## Crystals that contain phosphorus and their calculated volume per atom and density

For 15 crystals that contain phosphorus, I computed the volume per atom and density with VASP 6.6.1 at the PBE level, and the results are collected in the following table. Unlike the other columns, the mean atomic mass was not calculated but derived from the formula of each crystal.

| crystal | structure | mean atomic mass (u) | volume per atom (Å³) | density (g/cm³) |
|---|---|---|---|---|
| Ca2P | P6/mmm | 37.0 | 29.6 | 2.075 |
| Ca2PTe | R-3m | 59.7 | 28.6 | 3.463 |
| KCd2P2 | Fmmm | 65.2 | 24.9 | 4.346 |
| Ga4As3P | P-4m2 | 66.8 | 23.0 | 4.827 |
| Sc2AlP3 | P-4m2 | 35.0 | 21.9 | 2.655 |
| GaSnP | P6mm | 73.1 | 21.4 | 5.683 |
| Ge4P | P4/mmm | 64.3 | 21.0 | 5.082 |
| Al2GaP3 | P3m1 | 36.1 | 20.9 | 2.872 |
| Na2P3 | P-3m1 | 27.8 | 20.6 | 2.234 |
| InP | CsCl type | 72.9 | 20.5 | 5.899 |
| YTaP2 | P2_1/m | 83.0 | 19.5 | 7.051 |
| GaHgP2 | P-3m1 | 83.1 | 19.4 | 7.128 |
| GeP5 | I4/mmm | 37.9 | 18.3 | 3.433 |
| GaP2 | P-4m2 | 43.9 | 17.8 | 4.097 |
| Na2ReP2 | I4/mmm | 58.8 | 15.6 | 6.246 |

Of the crystals in the table, GaHgP2 has the highest density (7.128 g/cm³) and Ca2P the lowest (2.075 g/cm³). As a tendency, the density and the mean atomic mass rise together: the crystals whose density is higher are mostly those whose mean atomic mass is higher. The tendency does not hold for Na2ReP2 and Ga4As3P. The density is 6.246 g/cm³ for Na2ReP2 and 4.827 g/cm³ for Ga4As3P, so it is higher for Na2ReP2, whereas the mean atomic mass of Na2ReP2 (58.8 u) is lower than that of Ga4As3P (66.8 u). The lower density of Ga4As3P despite its heavier atoms follows from the space they occupy: the volume per atom is 23.0 Å³ for Ga4As3P and 15.6 Å³ for Na2ReP2. Another case I found runs against the trend as well. For Sc2AlP3 the density is 2.655 g/cm³ and for Ca2P it is 2.075 g/cm³, so Sc2AlP3 has the higher density. Even so, the mean atomic mass of Sc2AlP3, 35.0 u, is lower than that of Ca2P, 37.0 u. Although the atoms of Ca2P are heavier than those of Sc2AlP3, Ca2P has the lower density, because its volume per atom is 29.6 Å³ compared with 21.9 Å³.